### Band gap and ionisation energy in films with (11-20) faces

The table lists the band gap and ionisation energy of 17 films with (11-20) faces, calculated with WC in SIESTA 5.4.2. The geometries come from a prior relaxation with r2SCAN.

| crystal | crystal structure | film | band gap (eV) | ionisation energy (eV) |
|---|---|---|---|---|
| YAlO3(11-20) | R-3c | 10.5 Å | 4.1 | 6.47 |
| LiTaO3(11-20) | R3c | 10.4 Å | 3.5 | 6.71 |
| GaAlN2(11-20) | P3m1 | 6.3 Å | 2.3 | 5.81 |
| Ge3Sn(11-20) | P3m1 | 6.2 Å, H-capped | 1.8 | 4.88 |
| AlInO3(11-20) | R3c | 7.7 Å | 1.8 | 6.55 |
| In5As4P(11-20) | R3m | 4.3 Å | 1.7 | 5.17 |
| Ga2In3As5(11-20) | R3m | 4.2 Å | 1.7 | 5.19 |
| MgHgTe2(11-20) | R3m | 6.9 Å | 1.6 | 5.29 |
| BaS(11-20) | NiAs type | 6.6 Å | 1.4 | 3.40 |
| In2AsP(11-20) | R3m | 8.5 Å | 1.2 | 4.99 |
| SrCuAs(11-20) | P6_3/mmc | 4.2 Å | 1.2 | 3.20 |
| K4HgP2(11-20) | R-3m | 5.6 Å | 1.1 | 1.51 |
| In5Sb2AsP2(11-20) | R3m | 8.7 Å | 1.0 | 4.80 |
| SnPb2Te2Se(11-20) | P-3m1 | 8.9 Å | 0.8 | 4.51 |
| GeSn4Te4Se(11-20) | R3m | 8.7 Å | 0.7 | 4.67 |
| SiC2(11-20) | P3m1 | 5.9 Å | 0.4 | 5.05 |
| TiSiC2(11-20) | P3m1 | 4.9 Å | 0.4 | 3.96 |

Most crystals with a larger band gap also have a higher ionisation energy, with some exceptions. BaS(11-20) and SiC2(11-20) go against this. BaS(11-20) has the larger band gap (1.4 eV against 0.4 eV), yet its ionisation energy, 3.40 eV, is lower than that of SiC2(11-20), 5.05 eV. The tendency likewise fails for SrCuAs(11-20) and GeSn4Te4Se(11-20). With 1.2 eV against 0.7 eV, SrCuAs(11-20) has the larger band gap, while its ionisation energy (3.20 eV) is lower than that of GeSn4Te4Se(11-20) (4.67 eV). Crystals that contain oxygen, 3 in number, average 3.1 eV in band gap, compared with 1.2 eV for the rest.